Using LDA in GPAW 26.7.0, we calculated the electron affinity and ionisation energy of 10 single layers, and the results are collected in the table below. Before any of these values were calculated, the structures were relaxed using r2SCAN+D3(BJ).

| crystal | electron affinity (eV) | ionisation energy (eV) |
|---|---|---|
| SnF4 | 6.8 | 10.931 |
| Hf2SnS6 | 5.8 | 6.737 |
| BiSbSe3 | 5.3 | 5.852 |
| CdMoTeO6 | 5.1 | 8.176 |
| WS3 | 4.8 | 6.014 |
| Pt2SnSe4S2 | 4.6 | 6.170 |
| BiSbTe2Se | 4.5 | 5.212 |
| Cu2WS4 | 4.3 | 5.888 |
| Ge3As2P | 4.1 | 5.607 |
| SiH | 2.9 | 5.119 |

As a loose trend, the ionisation energy is higher in those crystals whose electron affinity is larger. The trend is not without exceptions. The electron affinity of BiSbSe3 is larger than that of Pt2SnSe4S2, 5.3 eV compared with 4.6 eV, but the ionisation energy of BiSbSe3 is lower: 5.852 eV against 6.170 eV. Of all the crystals here, SnF4 has the highest ionisation energy, at 10.931 eV, and SiH the lowest ionisation energy, at 5.119 eV. If the table is split in two, the 3 crystals that contain tin average 7.946 eV in ionisation energy, while the remaining ones average 5.981 eV.